The following table holds band gaps of 8 crystals that contain aluminium, as computed with PBE+SOC in SIESTA. We take structures that were relaxed beforehand with PBE, not with the method of these calculations. Unlike the other columns, the mean atomic mass is read off the formula rather than computed.

| crystal | band gap (eV) | mean atomic mass (u) |
|---|---|---|
| Al4AsP3 (Amm2) | 1.3 | 34.47 |
| ScAlN2 (P3m1) | 3.2 | 24.99 |
| AlSbP2 (R3m) | 0.0 | 52.67 |
| Sc2AlGaP4 (P4/mmm) | 0.0 | 38.81 |
| Al4AsP3 (P-43m) | 1.2 | 34.47 |
| GaAlN2 (Pmn2_1) | 2.8 | 31.18 |
| GaAlN2 (P3m1) | 2.8 | 31.18 |
| AlBN2 (P3m1) | 4.2 | 16.45 |

The band gap and the mean atomic mass tend to move in opposite directions: a larger band gap usually comes with a lower mean atomic mass. The 4 crystals that contain phosphorus have a mean band gap of 0.6 eV. The others average 3.2 eV.